We look at 6 crystals of space group P4mm. Their maximum atomic spin moment and density of states near the Fermi level were calculated with PBEsol. The code was GPAW.

| crystal | max. spin moment of an atom (μB) | DOS within 0.2 eV of the Fermi level (states/eV per atom) |
|---|---|---|
| CoNiAs2O6 | 0.6 | 0.422 |
| FeCo3Ni3Pt | 2.7 | 0.999 |
| CoNiBi2O6 | 0.8 | 0.478 |
| CrInCuRu | 2.8 | 1.117 |
| Co3Ni3Pt2 | 1.8 | 1.138 |
| CoNiSb2O6 | 0.7 | 0.481 |

The largest maximum atomic spin moment in the table belongs to CrInCuRu. The smallest belongs to CoNiAs2O6. Density of states near the Fermi level and maximum atomic spin moment tend to go together. Where the density of states near the Fermi level is higher, the maximum atomic spin moment is usually larger too.

The tendency does not hold for Co3Ni3Pt2 and FeCo3Ni3Pt. The density of states near the Fermi level is 1.138 states/eV per atom for Co3Ni3Pt2 and 0.999 states/eV per atom for FeCo3Ni3Pt. The maximum atomic spin moment is 1.8 μB for Co3Ni3Pt2 and 2.7 μB for FeCo3Ni3Pt, so smaller for Co3Ni3Pt2. Consider CoNiAs2O6 0.6 μB, CoNiSb2O6 0.7 μB, CoNiBi2O6 0.8 μB. Here the maximum atomic spin moment increases with each step down the group. 3 crystals here contain oxygen. Their mean maximum atomic spin moment is 0.7 μB. For the others, it is 2.4 μB. The density of states near the Fermi level of CrInCuRu is 1.117 states/eV per atom. For Co3Ni3Pt2, it is 1.138 states/eV per atom, nearly the same. But the maximum atomic spin moment values are 2.8 μB and 1.8 μB.